**Effective electron mass, minimum direct gap and lattice parameter a of crystals of space group Pm-3m that contain oxygen**

Listed are 7 crystals of space group Pm-3m that contain oxygen with their effective electron mass, minimum direct gap and lattice parameter a, as calculated with r2SCAN in VASP 6.6.1.

| crystal | electron mass (mₑ) | minimum direct gap (eV) | a (Å) |
|---|---|---|---|
| Hf3TiO8 | 1.756 | 1.970 | 4.9823 |
| ZrHf3O8 | 0.907 | 3.966 | 5.0480 |
| Li3BrO | 0.402 | 5.160 | 3.9560 |
| K3BrO | 0.386 | 1.354 | 5.1967 |
| K3AuO | 0.381 | 0.770 | 5.2286 |
| Rb3BrO | 0.358 | 0.793 | 5.4877 |
| Hf3SnO8 | 0.323 | 1.161 | 5.0476 |

- The minimum direct gap broadly runs against the lattice parameter a: crystals whose lattice parameter a is larger mostly have a smaller minimum direct gap.
- Although the lattice parameter a of ZrHf3O8 is larger than that of Hf3TiO8 (5.0480 Å against 4.9823 Å), its minimum direct gap is larger (3.966 eV against 1.970 eV).
- The largest lattice parameter a, 5.4877 Å, belongs to Rb3BrO, the smallest, 3.9560 Å, to Li3BrO.
- The lattice parameter a of ZrHf3O8 (5.0480 Å) is close to that of Hf3SnO8 (5.0476 Å), while the minimum direct gap is 3.966 eV and 1.161 eV respectively.